Point defects in crystals that contain oxygen: maximum gap near the Fermi level and defect formation energy

This screening covers 7 point defects in crystals that contain oxygen. For each crystal, the maximum gap near the Fermi level and defect formation energy were computed at the r2SCAN level using GPAW.

```
crystal    crystal structure                                             defect  max. gap near the Fermi level (eV)  defect formation energy (eV)
Mg3Zn5O8                Imm2  Zn-on-Mg antisite (site 2 of 3), cell of 32 atoms                                 2.0                          2.45
MgMnO3                   R-3                Mg-on-Mn antisite, cell of 40 atoms                                 2.4                          2.66
BiSbO4                  C2/c                Bi-on-Sb antisite, cell of 36 atoms                                 2.7                          2.69
CaH2CClO3               C2/m                   C interstitial, cell of 33 atoms                                 2.1                          4.22
NaNO2                   Imm2                       Na vacancy, cell of 31 atoms                                 1.5                          4.47
SrO                rock salt                  Sr interstitial, cell of 33 atoms                                 3.8                          7.39
MoPO5                   P4/n                       Mo vacancy, cell of 27 atoms                                 1.3                         10.98
```

No clear trend links the defect formation energy to the maximum gap near the Fermi level here. Each defect is neutral. The energies are computed with the pure elements as the source and sink of exchanged atoms.